Using PBE calculations run in VASP 6.6.1, the volume per atom, band gap and maximum zone-centre phonon frequency without LO shift were determined for 10 crystals that contain lutetium. The results are shown below.

```
crystal,structure,volume per atom (Å³),band gap (eV),"max. phonon at Γ, no LO shift (cm⁻¹)"
LaLuSe3,P2_1/m,30.153,1.5,195.64
RbLuSe2,R-3m,29.956,2.0,167.64
Cs2LiLuCl6,Fm-3m,29.177,5.4,271.08
NaLuSe2,R-3m,25.160,1.9,181.41
LuTaS2,P-6m2,21.106,0.0,396.93
Lu3InN,Pm-3m,20.511,0.0,420.46
Ba2LuNbO6,Fm-3m,14.986,3.0,769.44
LuTaN2F2,P-4m2,12.122,2.2,596.05
LiLuO2,R-3m,11.863,4.2,498.71
LaLuAl2O6,I-42m,10.593,3.9,742.00
```

Among all entries, the largest volume per atom is found for LaLuSe3 and the smallest volume per atom for LaLuAl2O6, with values of 30.153 Å³ and 10.593 Å³ respectively. In these crystals, a larger volume per atom generally goes along with a lower maximum zone-centre phonon frequency without LO shift.

Comparing Ba2LuNbO6 with LiLuO2 shows a departure from the tendency: Ba2LuNbO6 has the larger volume per atom (14.986 Å³ versus 11.863 Å³) but the higher maximum zone-centre phonon frequency without LO shift (769.44 cm⁻¹ versus 498.71 cm⁻¹). Taking the 3 crystals that contain oxygen as one group, their mean volume per atom comes to 12.481 Å³, against 24.026 Å³ for all other crystals in the table. Compared with measurement, band gaps from PBE are usually too small. Calculations of this kind do not show whether all of these crystals can actually be made, and some of them exist only on paper.